Calculated surface energy, mean nearest-neighbour distance and ionisation energy for films that contain cadmium

For 15 films that contain cadmium, the table reports the surface energy, mean nearest-neighbour distance and ionisation energy. These are calculated values: the unnamed code was used with PBE throughout.

```
crystal	crystal structure	film	surface energy (J/m²)	mean nearest-neighbour distance (Å)	ionisation energy (eV)
Cd2TeSe(11-20)	R3m	9.1 Å	0.199	2.683	5.500
Li4CdP2(11-20)	R-3m	10.9 Å	0.499	2.449	4.255
MgCd4Te4S(010)	Cm	9.1 Å	0.220	2.689	5.531
MgZn2CdO4(110)	Amm2	7.7 Å	1.035	1.939	5.286
CdHg4TeSe4(010)	Imm2	4.5 Å	0.103	2.637	5.280
In4CdAs4S(11-20)	R3m	6.5 Å	0.447	2.615	5.030
CdSe(11-20)	NiAs type	10.2 Å	0.207	2.710	5.573
CdHgTeSe(11-20)	P3m1	9.1 Å	0.116	2.694	5.386
Cd2Hg2SeS3(11-20)	P3m1	6.4 Å	0.216	2.507	5.903
Cd6TeSe2S3(10-10)	P31m	19.5 Å	0.233	2.587	5.579
V2Cd2O7(110)	C2/m	11.1 Å	0.343	1.815	7.222
ZnCd3O4(010)	C2/m	6.6 Å	1.027	2.105	5.020
Zn2Cd3S5(010)	Cm	8.1 Å	0.343	2.388	6.032
ZnCdHgTe3(010)	Imm2	11.4 Å	0.178	2.744	5.074
Mg2Cd2TeSe3(11-20)	P3m1	6.6 Å	0.291	2.604	5.824
```

The highest surface energy in the table belongs to MgZn2CdO4(110), at 1.035 J/m². The lowest belongs to CdHg4TeSe4(010), at 0.103 J/m². Crystals with a higher surface energy mostly have a smaller mean nearest-neighbour distance, though not in every case.

Compare CdSe(11-20) with CdHg4TeSe4(010). Although CdSe(11-20) has the higher surface energy (0.207 J/m², against 0.103 J/m² for CdHg4TeSe4(010)), its mean nearest-neighbour distance of 2.710 Å is larger than the 2.637 Å of CdHg4TeSe4(010). Another case is In4CdAs4S(11-20), whose surface energy of 0.447 J/m² is higher than the 0.216 J/m² of Cd2Hg2SeS3(11-20), while its mean nearest-neighbour distance, 2.615 Å, is larger than the 2.507 Å of Cd2Hg2SeS3(11-20). For the 3 crystals in the table that contain oxygen, the surface energy averages 0.802 J/m², while the remaining crystals average 0.254 J/m².